The basal-plane product of resistivity and mean free path and maximum zone-centre phonon frequency without LO shift in this table rest on calculations with PBEsol in the unnamed code and cover 15 crystals of three elements.

| crystal | structure | basal-plane product of resistivity and mean free path (×10⁻¹⁶ Ω m²) | max. phonon at Γ, no LO shift (cm⁻¹) |
|---|---|---|---|
| Ti2AlAg | I4/mmm | 6.6 | 324.9 |
| Cu2AgIr | P4/mmm | 7.6 | 246.9 |
| TaSiB2 | R-3m | 7.8 | 601.8 |
| In2Cu3Ag | P3m1 | 8.5 | 215.9 |
| CaGaC | P4/nmm | 8.5 | 638.2 |
| InCuSn2 | P-6m2 | 8.8 | 167.3 |
| TaSiC2 | P-6m2 | 9.1 | 782.6 |
| In2Au2Pd | P-3m1 | 9.8 | 156.8 |
| HfTaCu2 | P-6m2 | 10.0 | 203.8 |
| TiAlCu2 | P4mm | 10.8 | 310.1 |
| Zr2BC | P-3m1 | 15.9 | 540.3 |
| Hf2Al3Rh | R-3m | 16.6 | 477.9 |
| TiTaN | P3m1 | 25.2 | 579.5 |
| TiWN2 | P-6m2 | 27.6 | 627.2 |
| LiCd2P2 | I4/mmm | 60.4 | 260.7 |

TaSiC2 shows the highest maximum zone-centre phonon frequency without LO shift in the table, at 782.6 cm⁻¹, while In2Au2Pd shows the lowest maximum zone-centre phonon frequency without LO shift, at 156.8 cm⁻¹. Knowing the maximum zone-centre phonon frequency without LO shift of a crystal here says little about its basal-plane product of resistivity and mean free path. Averaged over the 3 crystals that contain carbon, the maximum zone-centre phonon frequency without LO shift is 653.7 cm⁻¹. The remaining crystals average 347.7 cm⁻¹.